**Volumes per atom of crystals of space group F-43m**

The numbers below are calculated, not measured. They give volumes per atom for 12 crystals of space group F-43m, from PBE runs in GPAW. I didn't calculate the mean atomic mass. It's taken from the formula of each crystal. Volumes from PBE are usually a bit larger than measured ones, and densities therefore a bit too low.

```
crystal     volume per atom (Å³)  mean atomic mass (u)
BaMgHfTiO6                 13.27                 48.40
TiCo4Mo                    12.13                 63.26
Cu2Se                      16.41                 68.69
ScTaV4                     15.87                 71.61
InNiCu2                    13.92                 75.15
YHfNi4                     14.63                 83.69
AlCd2Ag                    20.02                 89.92
TiTaCuRu                   15.23                 98.36
AlAgRuW                    15.46                104.94
ScZrIr4                    16.91                150.84
AgAu2Sn                    19.82                155.13
HfTiW4                     17.91                160.29
```

- AlCd2Ag has the largest volume per atom, at 20.02 Å³. TiCo4Mo has the smallest, at 12.13 Å³.
- Mean atomic mass and volume per atom tend to go together. Where the mean atomic mass is higher, the volume per atom is usually larger too.
- Cu2Se and YHfNi4 are a counterexample. With 83.69 u against 68.69 u, YHfNi4 has the higher mean atomic mass. But its volume per atom is smaller: 14.63 Å³, against 16.41 Å³ for Cu2Se.
- The mean volume per atom is 18.43 Å³ for the 3 crystals that contain silver. For all others it is 15.14 Å³.